# Comparing maximum gap near the Fermi level and change in volume per atom across point defects in crystals that contain selenium

The table below gives the maximum gap near the Fermi level and change in volume per atom for 8 point defects in crystals that contain selenium. All numbers come from vdW-DF3-opt1 calculations run in Quantum ESPRESSO.

| crystal | crystal structure | defect | max. gap near the Fermi level (eV) | change in volume (%) |
|---|---|---|---|---|
| MgCu2SiSe4 | Pmn2_1 | Ge-doped, cell of 32 atoms | 0.56 | 0.76 |
| Bi2SeO2 | I4/mmm | In-doped, cell of 25 atoms | 0.70 | -1.24 |
| Ga2TeSe2 | I4_1md | Sn-doped, cell of 40 atoms | 0.53 | 0.82 |
| SrCuSeF | P4/nmm | S-doped, cell of 32 atoms | 1.36 | -0.86 |
| PbSe | rock salt | Ru-doped, cell of 54 atoms | 0.33 | -1.96 |
| BeSe | zinc blende | 12.5% I | 1.73 | 4.39 |
| MgSe | wurtzite | 6.25% S | 2.60 | -0.94 |
| ZnCd6Se3S4 | R3m | As-doped, cell of 42 atoms | 0.33 | 0.53 |

The change in volume per atom does not show a clear connection to the maximum gap near the Fermi level here.